Point defects in crystals that contain silicon compared by distance to the site's neighbours, density of states near the Fermi level and change in volume per atom

Using r2SCAN+D3(BJ)-ATM in the unnamed plane-wave code, we computed the distance to the site's neighbours, density of states near the Fermi level and change in volume per atom of 11 point defects in crystals that contain silicon. The table summarizes what came out.

```
crystal     crystal structure                                                             defect  mean distance to neighbours (Å)  DOS within 0.4 eV of the Fermi level (states/eV per atom)  change in volume (%)
Si3C                     Imm2                                                            3.33% B                             1.71                                                       0.09                -2.406
TaSiC2                   P3m1                                          N-doped, cell of 48 atoms                             1.96                                                       0.14                -0.458
Si2GeSnC2                Imm2                                         Sb-doped, cell of 30 atoms                             2.11                                                       0.23                 3.921
Si5Ge2SnC4               P3m1                                                              5% Ga                             2.12                                                       0.09                 0.574
NbSiC2                 P6_3mc                                         As-doped, cell of 32 atoms                             2.43                                                       0.38                 2.979
PdPtSi2                P2_1/m  As-doped, −3% biaxial strain in the (010) plane, cell of 32 atoms                             2.65                                                       0.23                 0.829
TaW2Si6                  C2/m                                         Sc-doped, cell of 45 atoms                             2.69                                                       0.20                 0.662
ZrHfTi2Si8                 Cm                                                             25% Ta                             2.69                                                       0.29                 0.426
TaV2MoSi4                Pmm2                                                           12.5% Zr                             2.85                                                       0.56                 2.508
ScZnSi                  P-6m2                                                           8.33% Ti                             2.85                                                       0.38                -1.378
Ti3IrSi4                   Pm                                                             25% Bi                             2.92                                                       0.56                15.276
```

Group the rows into the 5 crystals that contain carbon and the rest. The first group has a mean density of states near the Fermi level of 0.19 states/eV per atom, the second a mean of 0.37 states/eV per atom. In most rows, a larger distance to the site's neighbours is paired with a higher density of states near the Fermi level. Treat this as a tendency, not a rule. When Sc-doped TaW2Si6 and As-doped NbSiC2 are compared, the tendency is reversed: Sc-doped TaW2Si6 has the larger distance to the site's neighbours, 2.69 Å against 2.43 Å, yet its density of states near the Fermi level is lower, 0.20 states/eV per atom against 0.38 states/eV per atom.